# Calculated ionisation energy, minimum direct gap and electron affinity of films that contain oxygen

Calculated with PBEsol in GPAW 26.7.0, the ionisation energy, minimum direct gap and electron affinity of 13 films that contain oxygen are collected in the table below. Prior to the calculations, each structure was relaxed with HSE06.

```json
[
  {"crystal": "YTaO4(110)", "crystal structure": "C2/c", "film": "14.2 Å", "ionisation energy (eV)": 5.38, "minimum direct gap (eV)": 3.76, "electron affinity (eV)": 1.63},
  {"crystal": "TeO2(100)", "crystal structure": "P4_12_12", "film": "12.1 Å", "ionisation energy (eV)": 5.31, "minimum direct gap (eV)": 2.87, "electron affinity (eV)": 2.44},
  {"crystal": "BeO(101)", "crystal structure": "P4_2/mnm", "film": "7.0 Å", "ionisation energy (eV)": 6.98, "minimum direct gap (eV)": 5.98, "electron affinity (eV)": 1.00},
  {"crystal": "Li2O(311)", "crystal structure": "antifluorite", "film": "18.0 Å", "ionisation energy (eV)": 4.22, "minimum direct gap (eV)": 3.22, "electron affinity (eV)": 1.24},
  {"crystal": "GaHO2(010)", "crystal structure": "Pnma", "film": "4.5 Å", "ionisation energy (eV)": 8.26, "minimum direct gap (eV)": 2.98, "electron affinity (eV)": 5.40},
  {"crystal": "ZrGe2O6(11-20)", "crystal structure": "P-31m", "film": "9.8 Å", "ionisation energy (eV)": 7.50, "minimum direct gap (eV)": 3.55, "electron affinity (eV)": 3.98},
  {"crystal": "NbAlO4(010)", "crystal structure": "P2_12_12", "film": "9.9 Å", "ionisation energy (eV)": 6.57, "minimum direct gap (eV)": 2.19, "electron affinity (eV)": 4.38},
  {"crystal": "HfGeO4(101)", "crystal structure": "I4_1/a", "film": "13.2 Å", "ionisation energy (eV)": 6.22, "minimum direct gap (eV)": 3.51, "electron affinity (eV)": 2.80},
  {"crystal": "TaGaO4(010)", "crystal structure": "P2/c", "film": "11.2 Å", "ionisation energy (eV)": 7.51, "minimum direct gap (eV)": 3.00, "electron affinity (eV)": 4.50},
  {"crystal": "TiO2(101)", "crystal structure": "I4_1/amd", "film": "7.0 Å", "ionisation energy (eV)": 7.67, "minimum direct gap (eV)": 3.14, "electron affinity (eV)": 4.92},
  {"crystal": "SrTa2O6(11-20)", "crystal structure": "P-31m", "film": "7.9 Å", "ionisation energy (eV)": 7.49, "minimum direct gap (eV)": 4.13, "electron affinity (eV)": 3.38},
  {"crystal": "HfO2(110)", "crystal structure": "P2_1/c", "film": "10.8 Å", "ionisation energy (eV)": 6.03, "minimum direct gap (eV)": 3.89, "electron affinity (eV)": 2.14},
  {"crystal": "ScVO4(101)", "crystal structure": "I4_1/a", "film": "13.2 Å", "ionisation energy (eV)": 6.56, "minimum direct gap (eV)": 2.61, "electron affinity (eV)": 4.00}
]
```

Of all entries, GaHO2(010) has the highest ionisation energy at 8.26 eV, while Li2O(311) has the lowest at 4.22 eV. By and large, ionisation energy increases along with electron affinity across these crystals. Against the tendency, TeO2(100) shows a larger electron affinity than BeO(101) (2.44 eV vs. 1.00 eV), while its ionisation energy is lower (5.31 eV vs. 6.98 eV).